**Calculated formation energy and mean nearest-neighbour distance for crystals of three elements**

Below, the formation energy and mean nearest-neighbour distance of 8 crystals of three elements are shown. These values were obtained from PBE calculations in the unnamed code.

```
crystal  structure  formation energy (eV/atom)  mean nearest-neighbour distance (Å)
GaInAs2       P3m1                      -0.257                                 2.54
NbVN2           Cm                      -1.094                                 2.12
MoSi3C4         Cm                       0.097                                 1.91
LaMoSb3       Pbcm                      -0.484                                 2.93
Ga2AsP          C2                      -0.385                                 2.42
Cu3Se2S       Cmcm                      -0.176                                 2.33
VAg3O4       I-42m                      -1.082                                 1.97
WMo3N4        Fmm2                      -0.344                                 2.17
```

The mean nearest-neighbour distance ranges from 1.91 Å for MoSi3C4 to 2.93 Å for LaMoSb3. For these crystals, the formation energy cannot be told from the mean nearest-neighbour distance. No clear relation is found.